# Crystals that contain calcium: Fermi velocity, volume per atom and density of states near the Fermi level

The table holds calculated Fermi velocity, volume per atom and density of states near the Fermi level. It covers 12 crystals that contain calcium. The calculations used PBE in GPAW.

```
crystal	structure	mean Fermi velocity (×10⁵ m/s)	volume per atom (Å³)	DOS within 0.2 eV of the Fermi level (states/eV per atom)
CaInAu2	Heusler	9.51	22.0	0.379
CaGa2	R-3m	6.78	25.2	0.503
CaCuO2	P4/mmm	6.55	12.1	0.183
CaZrSb2	R-3m	5.80	28.2	0.249
CaZrBi2	R-3m	5.45	30.2	0.281
Ca2ZnPt	Amm2	4.86	24.9	0.566
CaGe2	R-3m	4.59	24.5	0.171
Ca2GeSn	Amm2	4.24	28.0	0.468
Ca3Mg	Fm-3m	3.18	36.1	1.203
Ca2P	R-3m	3.01	34.8	0.601
Sr3Ca	Cu3Au type	2.87	51.6	1.268
CaLa2Ti	P-3m1	2.28	32.5	1.507
```

There is a positive tendency. Where the density of states near the Fermi level is higher, the volume per atom is mostly larger too. Compare Ca2ZnPt and CaZrBi2. The density of states near the Fermi level of Ca2ZnPt is higher: 0.566 states/eV per atom against 0.281 states/eV per atom. But its volume per atom is smaller: 24.9 Å³ against 30.2 Å³. CaInAu2 and CaZrSb2 form a further exception. With 0.379 states/eV per atom, CaInAu2 has a higher density of states near the Fermi level than CaZrSb2 with 0.249 states/eV per atom. But the volume per atom of CaInAu2 is smaller: 22.0 Å³ for CaInAu2, 28.2 Å³ for CaZrSb2. The density of states near the Fermi level ranges from 0.171 states/eV per atom for CaGe2 to 1.507 states/eV per atom for CaLa2Ti.